### Fermi velocity and density of states near the Fermi level of crystals that contain indium

Elk calculations with AM05 gave the Fermi velocity and density of states near the Fermi level of the 8 crystals that contain indium in the table. Structures were relaxed beforehand with PBEsol. Unlike the other columns, the mean atomic mass is fixed by the formula alone.

| crystal | mean Fermi velocity (×10⁵ m/s) | DOS within 0.2 eV of the Fermi level (states/eV per atom) | mean atomic mass (u) |
|---|---|---|---|
| ZrIn (CsCl type) | 3.197 | 1.3 | 103.0 |
| HfIn (CsCl type) | 3.799 | 1.2 | 146.7 |
| InPt3 (Cu3Au type) | 3.893 | 0.7 | 175.0 |
| InPdSn2 (P-3m1) | 7.335 | 0.4 | 114.7 |
| Be3In (P-6m2) | 8.054 | 0.3 | 35.5 |
| Li2LaIn (Heusler) | 3.700 | 0.3 | 66.9 |
| LiIn (Fd-3m) | 6.209 | 0.2 | 60.9 |
| InAuO2 (R-3m) | 1.873 | 0.2 | 85.9 |

The table shows no clear relation between mean atomic mass and Fermi velocity. Be3In has the highest Fermi velocity in the table (8.054 ×10⁵ m/s), and InAuO2 has the lowest Fermi velocity (1.873 ×10⁵ m/s).